Crystals of four elements: mean nearest-neighbour distance, effective electron mass, effective hole mass and formation energy

For 15 crystals of four elements, the table gives the mean nearest-neighbour distance, effective electron mass, effective hole mass and formation energy as calculated with PBE in CP2K.

```
crystal      structure  mean nearest-neighbour distance (Å)  electron mass (mₑ)  hole mass (mₑ)  formation energy (eV/atom)
Cs2TaNbO6       P4/mmm                               2.2376                0.42             2.6                       -2.32
Mg2TiSnO6           R3                               1.9958                0.63             1.6                       -2.39
Ba2ScTaO6       P4/mmm                               2.1839                0.46             1.6                       -3.19
Sr2ZrTiO6       P4/mmm                               2.1615                0.68             1.3                       -3.19
Ca2HfSnO6        Fm-3m                               2.2071                0.36             1.3                       -2.65
Ba4Zr3HfO12      Im-3m                               2.2866                0.48             1.2                       -3.33
LaScAl2O6          R32                               1.9785                2.36             1.0                       -3.15
TiGe2SnO6         Amm2                               1.9276                0.64             0.9                       -1.63
Li2ZnSnS4       Pmn2_1                               2.3899                0.28             0.8                       -0.90
SrTiAl2O6       P4/mmm                               1.9802                0.92             0.6                       -2.61
CdHgTeS             P2                               2.6519                0.18             0.5                       -0.26
AlAgSeS             Cc                               2.3869                0.17             0.5                       -0.71
ScAlGaN3          Imm2                               2.0896                0.51             0.5                       -1.02
MgSnC2N4          C2/m                               1.5283                0.35             0.4                       -0.20
MnCd5Te4Se2         Cm                               2.7066                0.05             0.1                       -0.58
```

The mean nearest-neighbour distance and the effective electron mass mostly move in opposite directions in this table. Compare Sr2ZrTiO6 and MgSnC2N4. The mean nearest-neighbour distance of Sr2ZrTiO6 is larger, 2.1615 Å against 1.5283 Å, but its effective electron mass is larger: 0.68 mₑ against 0.35 mₑ. The 3 crystals that contain scandium have a mean effective electron mass of 1.11 mₑ, while the others average 0.43 mₑ. The mean nearest-neighbour distance hardly separates LaScAl2O6 (1.9785 Å) from SrTiAl2O6 (1.9802 Å), but the effective electron mass does, with 2.36 mₑ against 0.92 mₑ. Of all entries, LaScAl2O6 shows the largest effective electron mass (2.36 mₑ), while MnCd5Te4Se2 shows the smallest effective electron mass (0.05 mₑ). Whether all of these crystals can be made remains open, since calculations of this kind do not settle it. Some exist only on paper.